Maximum zone-centre phonon frequency without LO shift, lattice parameter a and minimum optical phonon frequency of crystals of space group R3

This table gives calculated maximum zone-centre phonon frequency without LO shift, lattice parameter a and minimum optical phonon frequency for 10 crystals of space group R3. All values come from rigid-ion Morse calculations that we run in LAMMPS 22 Jul 2025.

```
crystal     max. phonon at Γ, no LO shift (cm⁻¹)  a (Å)  min. optical phonon at Γ (cm⁻¹)
CaZnSn2O6                                 744.34  5.392                            122.6
MgZnSn2O6                                 753.33  5.266                            142.6
ZrTiMn2O6                                 783.08  5.324                            162.9
CrCuSn2O6                                 796.05  5.200                             77.3
SrTiFe2O6                                 810.06  5.268                            143.3
MgZnSiSnO6                                830.60  5.053                            147.7
CrFe3O6                                   852.85  4.966                            218.0
MgZnGe2O6                                 865.00  4.948                            168.9
ZrZn2GeO6                                 879.19  5.108                            131.1
MgZnSi2O6                                 920.46  4.808                            172.6
```

Most crystals follow one pattern here: the larger the lattice parameter a, the lower the maximum zone-centre phonon frequency without LO shift. Compared with CrFe3O6, ZrZn2GeO6 goes against the trend. It has a larger lattice parameter a, 5.108 Å instead of 4.966 Å, and still its maximum zone-centre phonon frequency without LO shift of 879.19 cm⁻¹ is higher than the 852.85 cm⁻¹ of CrFe3O6.

The series MgZnSi2O6 4.808 Å, MgZnGe2O6 4.948 Å, MgZnSn2O6 5.266 Å replaces one element by the next one down its group, and each step raises the lattice parameter a. The lattice parameter a ranges from 4.808 Å for MgZnSi2O6 up to 5.392 Å for CaZnSn2O6.